Using VASP 6.6.1 at the PBE+U level, we have calculated the formation energy, band gap on the k-point mesh, volume per atom and maximum atomic spin moment of 8 crystals of space group Cm. The results are collected in the table below. A gap below 0.1 eV counts as zero.

| crystal | formation energy (eV/atom) | gap on the k-point mesh (eV) | volume per atom (Å³) | max. spin moment of an atom (μB) |
|---|---|---|---|---|
| Sr4V2BiO9 | -2.765 | 0.0 | 14.44 | 1.2 |
| Mn7BiO12 | -1.941 | 0.0 | 10.95 | 4.0 |
| Ni5ReO8 | -1.361 | 0.0 | 11.09 | 1.8 |
| V4AgO10 | -2.125 | 0.3 | 13.30 | 1.0 |
| SrLaNi3O7 | -1.894 | 1.6 | 14.40 | 2.0 |
| Mg3VGaO6 | -2.719 | 1.6 | 11.56 | 1.9 |
| Ba4Mg3CoF16 | -3.848 | 3.4 | 15.24 | 2.8 |
| Ba3SrNi4F16 | -3.283 | 5.0 | 14.87 | 1.8 |

- The formation energy is highest for Ni5ReO8, at -1.361 eV/atom, and lowest for Ba4Mg3CoF16, at -3.848 eV/atom.
- A higher formation energy is, for the most part, accompanied by a smaller volume per atom.
- SrLaNi3O7 and Mg3VGaO6 run counter to this tendency. The formation energy of SrLaNi3O7 (-1.894 eV/atom) exceeds that of Mg3VGaO6 (-2.719 eV/atom), whereas the volume per atom of SrLaNi3O7 (14.40 Å³) is larger than that of Mg3VGaO6 (11.56 Å³).